# Point defects in crystals that contain selenium: calculated maximum shift of a host atom, maximum gap near the Fermi level, defect formation energy and outward shift of the neighbours

Here you find 9 point defects in crystals that contain selenium with their maximum shift of a host atom, maximum gap near the Fermi level, defect formation energy and outward shift of the neighbours, each calculated with PBE+D3(BJ) in VASP.

```json
[
  {"crystal": "In2SeS", "crystal structure": "P-3m1", "defect": "In-on-S antisite, −1.5% biaxial strain in the (0001) plane, cell of 32 atoms", "max. shift of a host atom (Å)": 0.20, "max. gap near the Fermi level (eV)": 0.476, "defect formation energy (eV)": 3.1, "mean outward shift of neighbours (Å)": -0.016},
  {"crystal": "ZrHfSeS3", "crystal structure": "P3m1", "defect": "Hf vacancy, cell of 23 atoms", "max. shift of a host atom (Å)": 1.08, "max. gap near the Fermi level (eV)": 0.796, "defect formation energy (eV)": 6.5, "mean outward shift of neighbours (Å)": 0.164},
  {"crystal": "WMoTeSe3", "crystal structure": "P3m1", "defect": "Te-on-Se antisite (site 3 of 3), cell of 24 atoms", "max. shift of a host atom (Å)": 0.05, "max. gap near the Fermi level (eV)": 0.540, "defect formation energy (eV)": 0.7, "mean outward shift of neighbours (Å)": 0.047},
  {"crystal": "W4TeSe7", "crystal structure": "P3m1", "defect": "Se vacancy (site 2 of 7), cell of 35 atoms", "max. shift of a host atom (Å)": 0.14, "max. gap near the Fermi level (eV)": 0.549, "defect formation energy (eV)": 3.1, "mean outward shift of neighbours (Å)": -0.120},
  {"crystal": "WMoSe2S2", "crystal structure": "P-6m2", "defect": "Se vacancy, −1.5% biaxial strain in the (0001) plane, cell of 23 atoms", "max. shift of a host atom (Å)": 0.07, "max. gap near the Fermi level (eV)": 0.380, "defect formation energy (eV)": 2.6, "mean outward shift of neighbours (Å)": -0.050},
  {"crystal": "WMoSeS3", "crystal structure": "P3m1", "defect": "W-on-Mo antisite (next to 6 S), cell of 36 atoms", "max. shift of a host atom (Å)": 0.00, "max. gap near the Fermi level (eV)": 0.619, "defect formation energy (eV)": 0.2, "mean outward shift of neighbours (Å)": 0.000},
  {"crystal": "WMoSe4", "crystal structure": "P-6m2", "defect": "Se-on-W antisite, cell of 24 atoms", "max. shift of a host atom (Å)": 0.15, "max. gap near the Fermi level (eV)": 0.316, "defect formation energy (eV)": 4.8, "mean outward shift of neighbours (Å)": 0.079},
  {"crystal": "Sn4Se3S5", "crystal structure": "P3m1", "defect": "Se-on-Sn antisite (site 2 of 4), cell of 36 atoms", "max. shift of a host atom (Å)": 0.07, "max. gap near the Fermi level (eV)": 0.598, "defect formation energy (eV)": 1.7, "mean outward shift of neighbours (Å)": -0.024},
  {"crystal": "Al2SeS", "crystal structure": "P-6m2", "defect": "S vacancy, +1.5% biaxial strain in the (0001) plane, cell of 31 atoms", "max. shift of a host atom (Å)": 0.15, "max. gap near the Fermi level (eV)": 0.665, "defect formation energy (eV)": 4.0, "mean outward shift of neighbours (Å)": -0.146}
]
```

- The defect formation energy ranges from 0.2 eV for the W-on-Mo antisite in WMoSeS3 up to 6.5 eV for the Hf vacancy in ZrHfSeS3.
- In general, a higher defect formation energy goes with a larger maximum shift of a host atom in this table.
- The tendency breaks for the Se-on-W antisite in WMoSe4 and the In-on-S antisite in In2SeS. With 4.8 eV against 3.1 eV, the defect formation energy of the Se-on-W antisite in WMoSe4 is higher, yet its maximum shift of a host atom (0.15 Å) is smaller than that of the In-on-S antisite in In2SeS (0.20 Å).

The defects here are neutral, and the pure elements serve as the reference for the exchanged atoms.